This table holds the mean nearest-neighbour distance, bulk modulus and elastic constant C44 of 7 crystals that contain antimony. All values were computed in VASP at the PBEsol level.

```
crystal                mean nearest-neighbour distance (Å)  bulk modulus (GPa)  C44 (GPa)
NaSrSb (half-Heusler)                                3.277                  26         13
NaLi2Sb (Heusler)                                    2.933                  31         33
LiSbS2 (R-3m)                                        2.686                  50         26
Si3Sb4 (P-43m)                                       2.624                  49         27
AlGa3Sb2As2 (P-4m2)                                  2.542                  59         43
Al3Ga2SbAs4 (R3m)                                    2.473                  66         32
NiSb2O6 (P-31m)                                      2.018                 147         59
```

In most cases a crystal whose mean nearest-neighbour distance is larger than another's has an elastic constant C44 that is lower. This does not hold for NaLi2Sb against Si3Sb4. With 2.933 Å its mean nearest-neighbour distance is larger than the 2.624 Å of Si3Sb4, but its elastic constant C44 is higher: 33 GPa compared with 27 GPa. The highest elastic constant C44 in the set belongs to NiSb2O6 at 59 GPa, the lowest to NaSrSb at 13 GPa.